Minimum optical phonon frequency, mean nearest-neighbour distance and bulk modulus for crystals of four elements: calculated values

The following table holds calculated values of the minimum optical phonon frequency, mean nearest-neighbour distance and bulk modulus for 11 crystals of four elements. The calculations were done with SevenNet-l3i5 in SevenNet 0.13.0.

```
crystal,min. optical phonon at Γ (cm⁻¹),mean nearest-neighbour distance (Å),bulk modulus (GPa)
GaCoCuSb (Pmc2_1),69.25,2.47,95
Zr2Hf2Si3Ge (Pm),86.77,2.61,127
Hf2TiNbO8 (P2/m),20.98,2.04,213
Cr2FeRuN (P4/mmm),-167.48,2.05,157
Al2CdGeO6 (R3),114.78,1.92,188
BaNaVF6 (P312),46.67,2.10,45
TaInS2O2 (Cmmm),44.52,2.17,101
Sc3Zn2GaO8 (Cm),92.52,2.00,153
Al2Ga2InAs5 (Imm2),57.08,2.50,59
AlGa3In2N6 (Cm),91.61,1.98,154
LuSc2AlO6 (R3),149.97,2.00,168
```

The bulk modulus is highest for Hf2TiNbO8 (213 GPa) and lowest for BaNaVF6 (45 GPa). The mean nearest-neighbour distance and the bulk modulus broadly run in opposite directions: the crystals with a larger mean nearest-neighbour distance mostly have a lower bulk modulus. Against this tendency, Zr2Hf2Si3Ge has a larger mean nearest-neighbour distance than BaNaVF6 (2.61 Å against 2.10 Å) and still a higher bulk modulus (127 GPa against 45 GPa). The 5 crystals that contain oxygen have a mean bulk modulus of 165 GPa, and the others one of 106 GPa. In the table of phonon frequencies, a negative value should be read as an imaginary frequency. Where one appears, the structure is not stable in the form that was computed.